The electron affinity, mean nearest-neighbour distance and band gap in this table were calculated for 12 films that contain aluminium with PBEsol. The calculations were run in VASP 6.6.1.

```
crystal           crystal structure                     film  electron affinity (eV)  mean nearest-neighbour distance (Å)  band gap (eV)
Al2GaSb3(010)                    Cm                   19.6 Å                    4.21                                 2.65          0.512
Al5Sb3As2(11-20)                  –  11 Å, As at the surface                    4.03                                 2.53          1.210
AlGa2As3(11-20)                   –   8 Å, As at the surface                    4.15                                 2.44          0.984
Al2GaInS6(010)                   Cm                    3.7 Å                    4.18                                 2.23          1.432
ScAlGaN3(010)                  Imm2                    4.3 Å                    2.52                                 2.07          1.938
Sc3Al2N5(100)                  C2/m                   13.3 Å                    4.60                                 2.01          0.306
ScAlN2(11-20)                  R-3m                    9.1 Å                    2.95                                 1.99          0.828
AlN(11-20)                 wurtzite                    9.4 Å                    2.89                                 1.84          3.011
Al2Ga2GeO8(001)                C2/m                   15.2 Å                    5.31                                 1.83          1.450
Al2O3(0001)                       –   9 Å, Al at the surface                    1.79                                 1.80          4.861
AlBAsN(010)                      Cm                    6.6 Å                    4.08                                 1.67          0.931
AlPO4(100)                      I-4                    5.1 Å                    2.73                                 1.58          5.703
```

The electron affinity ranges from 1.79 eV for Al2O3(0001) to 5.31 eV for Al2Ga2GeO8(001). In general, the band gap tends to be smaller where the electron affinity is larger, though not in every case. For Al2Ga2GeO8(001) (electron affinity 5.31 eV, band gap 1.450 eV) and ScAlN2(11-20) (electron affinity 2.95 eV, band gap 0.828 eV), the tendency fails: the larger electron affinity belongs to Al2Ga2GeO8(001), yet its band gap is larger.